Below are minimum direct gap and ionisation energy of 6 films that contain sulfur. All values were calculated with PBEsol in CP2K. The crystal structures were relaxed beforehand with r2SCAN.

| crystal | crystal structure | film | minimum direct gap (eV) | ionisation energy (eV) |
|---|---|---|---|---|
| Ba2Li2CS(11-20) | P-6m2 | 8.3 Å | 0.191 | 2.26 |
| CuAgS(010) | Pnma | 5.9 Å | 1.725 | 5.35 |
| OsS2(001) | Pa-3 | 5.6 Å | 0.676 | 4.72 |
| RuS2(001) | Pa-3 | 8.4 Å | 0.804 | 5.10 |
| MgZn4S5(11-20) | R3m | 5.8 Å | 2.647 | 6.16 |
| KLuS2(11-20) | R-3m | 8.0 Å | 2.568 | 4.62 |

A higher ionisation energy is mostly found in crystals whose minimum direct gap is larger. KLuS2(11-20) does not fit this trend. Its minimum direct gap is larger than that of RuS2(001) (2.568 eV against 0.804 eV), yet its ionisation energy is lower (4.62 eV against 5.10 eV). Of all crystals here, MgZn4S5(11-20) has the largest minimum direct gap and Ba2Li2CS(11-20) the smallest.